Computed values for point defects in crystals that contain magnesium: distance to the site's neighbours, change in volume per atom, maximum atomic spin moment and maximum gap near the Fermi level

Below are the distance to the site's neighbours, change in volume per atom, maximum atomic spin moment and maximum gap near the Fermi level of 14 point defects in crystals that contain magnesium. All values come from calculations with PBEsol in the unnamed code.

```
crystal,crystal structure,defect,mean distance to neighbours (Å),change in volume (%),max. spin moment of an atom (μB),max. gap near the Fermi level (eV)
MgCN2,R-3m,"Sb-doped, cell of 64 atoms",2.479,3.0,0.29,2.4
MgAl2O4,spinel,"P-doped, cell of 56 atoms",2.335,2.6,0.40,2.7
Mg2ZrO4,I-42d,12.5% N,2.051,2.3,0.59,2.1
MgSiN2,Pna2_1,3.12% Se,2.330,2.8,0.08,2.8
Sr2MgB2S6,C2/m,"N-doped, cell of 33 atoms",1.374,-0.9,0.32,1.0
Mg2BiAsO6,Cmcm,4.17% P,2.200,2.3,0.34,1.6
MgSe,wurtzite,"Bi-doped, cell of 72 atoms",2.827,0.9,0.30,1.3
Mg2ZnSe2S,Cmc2_1,"As-doped, cell of 48 atoms",2.564,0.1,0.32,1.7
Mg4NiO5,C2/m,"Ga-doped, cell of 50 atoms",2.030,0.7,1.44,1.0
MgInAg2F7,Imma,"Cd-doped, cell of 44 atoms",2.238,-0.8,0.25,1.4
MgSc2GeO6,P2_1/c,"F-doped, cell of 40 atoms",2.203,2.2,0.13,3.3
MgTe,wurtzite,"Ge-doped, cell of 36 atoms",2.716,-0.5,0.65,1.3
La2MgGeO6,R-3,"In-doped, cell of 40 atoms",2.099,3.2,0.06,4.4
K2MgH4,I4/mmm,"12.5% O, +3.6% biaxial strain in the (001) plane",1.946,-0.4,0.15,3.2
```

Crystals with a larger maximum atomic spin moment tend to have a smaller maximum gap near the Fermi level, though not without exception. An exception can be seen in P-doped MgAl2O4 and Cd-doped MgInAg2F7. With a maximum atomic spin moment of 0.40 μB against 0.25 μB, P-doped MgAl2O4 has the larger maximum atomic spin moment, and still its maximum gap near the Fermi level is larger: 2.7 eV against 1.4 eV for Cd-doped MgInAg2F7.